### The ionisation energy and energy above the bulk of sheets that contain lead

The following table gives calculated ionisation energy and energy above the bulk for 6 sheets that contain lead. The calculations used rVV10 as implemented in Quantum ESPRESSO.

| crystal | form | ionisation energy (eV) | energy above the bulk (J/m²) |
|---|---|---|---|
| SnPbO2 | 2 layers | 4.47 | 0.520 |
| PbO | 3 layers | 4.42 | 0.494 |
| PbAs2Te2Se2 | 2 layers | 5.09 | 0.448 |
| PbBi2Te4 | 2 layers | 5.18 | 0.436 |
| GePbI2Br2 | 3 layers | 6.40 | 0.270 |
| PbBr2 | 5 layers | 6.87 | 0.248 |

Among the crystals listed, PbBr2 has the highest ionisation energy, at 6.87 eV, and PbO the lowest ionisation energy, at 4.42 eV. A higher energy above the bulk tends to go with a lower ionisation energy, although not in every case. Take SnPbO2 and PbO. The energy above the bulk of SnPbO2 is higher, 0.520 J/m² against 0.494 J/m², but its ionisation energy, 4.47 eV, is higher than that of PbO, 4.42 eV.